Here are 7 crystals that contain potassium. We calculated their minimum direct gaps with PBEsol+U, using SIESTA 5.4.2. One thing to know: the crystal structures came from an earlier relaxation with PBEsol. One column doesn't come from the calculations: the mean atomic mass. You get that from the formula.

```
crystal                   minimum direct gap (eV)  mean atomic mass (u)
KLaTi2O6 (Pmm2)                              2.50                  37.0
KTi2BiO6 (Pmm2)                              3.31                  44.0
KScTi2O6 (Pmm2)                              3.55                  27.6
KTi2AlO6 (Pmm2)                              3.73                  25.8
KZnF3 (cubic perovskite)                     5.60                  32.3
KCaF3 (cubic perovskite)                     6.41                  27.2
KMgF3 (cubic perovskite)                     7.46                  24.1
```

Which crystal has the largest minimum direct gap? That's KMgF3, at 7.46 eV. The smallest belongs to KLaTi2O6, at 2.50 eV. Put the minimum direct gap next to the mean atomic mass. Mostly, when one goes up, the other goes down. But look at KTi2BiO6 and KLaTi2O6. KTi2BiO6 has the larger minimum direct gap, 3.31 eV against 2.50 eV. Yet its mean atomic mass is higher: 44.0 u against 37.0 u. Split the table. The 4 crystals that contain oxygen have a mean minimum direct gap of 3.27 eV. The others have 6.49 eV.